Here are 20 tellurium vacancies with their maximum shift of a host atom, outward shift of the neighbours and defect formation energy. These values come from PET-OMAD-S calculations run in UPET.

```
crystal,crystal structure,defect,max. shift of a host atom (Å),mean outward shift of neighbours (Å),defect formation energy (eV)
ZnHgTeS,P3m1,"Te vacancy, cell of 35 atoms",2.876,-0.477,1.9
ZnCd4Te5,R3m,"Te vacancy (site 1 of 5), cell of 29 atoms",0.838,-0.444,2.4
CdHgTeSe,R3m,"Te vacancy, cell of 27 atoms",0.857,-0.444,1.3
Zn4TeSeS2,P3m1,"Te vacancy (site 1 of 2), cell of 47 atoms",0.697,-0.396,1.9
Cd3TeSe2,Cmc2_1,"Te vacancy, cell of 35 atoms",1.067,-0.389,2.5
ZnCd3Te4,P-43m,"Te vacancy, cell of 31 atoms",0.791,-0.382,2.4
Bi4P2Te5Se,P3m1,"Te vacancy (site 2 of 5), cell of 35 atoms",0.313,-0.280,1.0
GaInTe2,R-3m,"Te vacancy, cell of 27 atoms",0.704,-0.266,1.6
Ge3TeSeS,P3m1,"Te vacancy, cell of 23 atoms",0.564,-0.170,1.7
Cd3Te2Se,C2,"Te vacancy, cell of 23 atoms",1.161,-0.143,2.1
ZnTe,wurtzite,"Te vacancy, cell of 35 atoms",1.052,-0.138,2.3
Pt2TeS,–,"Te vacancy, sheet, cell of 35 atoms",0.678,-0.129,1.1
Bi2Sb2Te5S,P1,"Te vacancy (site 5 of 5), cell of 29 atoms",0.218,-0.126,1.2
GeBiSbTe4,–,"Te vacancy (next to 3 Bi and 3 Ge), sheet, cell of 27 atoms",0.236,-0.123,1.4
Ge2Sb4Te5Se3,–,"Te vacancy (site 1 of 5), sheet, cell of 27 atoms",0.315,-0.105,1.2
PtTe,R-3m,"Te vacancy, −1% biaxial strain in the (0001) plane, cell of 27 atoms",0.182,-0.069,2.4
Sb4Te5Se,–,"Te vacancy (site 2 of 3), sheet, cell of 19 atoms",0.146,-0.059,1.1
GeSb2Te4,R-3m,"Te vacancy (next to 3 Ge and 3 Te), cell of 27 atoms",0.129,0.012,0.8
MoTeSe,–,"Te vacancy (site 2 of 2), sheet, cell of 35 atoms",0.124,0.084,1.8
AlAgTe2,R-3m,"Te vacancy, cell of 51 atoms",0.310,0.221,1.5
```

Looking down the columns, crystals with a larger maximum shift of a host atom usually show a smaller outward shift of the neighbours. Compare the Te vacancy in Cd3Te2Se with the Te vacancy in Zn4TeSeS2. Although the Te vacancy in Cd3Te2Se has the larger maximum shift of a host atom, 1.161 Å against 0.697 Å, its outward shift of the neighbours of -0.143 Å is larger than that of the Te vacancy in Zn4TeSeS2, -0.396 Å.

With a maximum shift of a host atom of 0.315 Å for the Te vacancy in Ge2Sb4Te5Se3 and 0.310 Å for the Te vacancy in AlAgTe2, the two are close in that respect, yet the outward shift of the neighbours is quite different (-0.105 Å versus 0.221 Å). Averaged over the 5 crystals that contain zinc, the maximum shift of a host atom comes to 1.251 Å, compared with 0.467 Å for the remaining ones. The maximum shift of a host atom ranges from 0.124 Å for the Te vacancy in MoTeSe up to 2.876 Å for the Te vacancy in ZnHgTeS. These are neutral defects, with energies given for exchange of atoms with the pure elements.